Logged here are 12 crystals that contain carbon with their elastic constant C44, maximum zone-centre phonon frequency without LO shift and Young's modulus, computed at the PBEsol level using Quantum ESPRESSO 7.5.

```
crystal	structure	C44 (GPa)	max. phonon at Γ, no LO shift (cm⁻¹)	Young's modulus (GPa)
Al2CS	P-4m2	83.4	718	168.8
VInC2	P6_3mc	34.8	876	125.3
HfTiC2	P4/mmm	168.5	657	446.0
TaNbC2	P-6m2	66.4	696	333.1
CO2	P4_32_12	195.6	1239	309.2
Hf4CN3	Pm-3m	155.0	587	458.3
Ga4C3	R-3m	90.3	673	250.2
B2TeC	I-42d	174.8	874	338.5
NbRuCN	R3m	24.6	755	207.9
Sc3SnC	Pm-3m	80.9	517	208.5
WMoC2	P-3m1	332.2	719	604.8
TaWC	P3m1	164.6	685	441.0
```

Young's modulus runs from 125.3 GPa for VInC2 up to 604.8 GPa for WMoC2. Taken across the table, the crystals with the higher Young's modulus mostly show the higher elastic constant C44 too. Hf4CN3 goes against this: its Young's modulus is higher than that of CO2 (458.3 GPa against 309.2 GPa), yet its elastic constant C44 is lower (155.0 GPa against 195.6 GPa). TaNbC2 and Al2CS also break the pattern. Although TaNbC2 has a higher Young's modulus than Al2CS (333.1 GPa and 168.8 GPa respectively), its elastic constant C44 is lower: 66.4 GPa, compared with 83.4 GPa.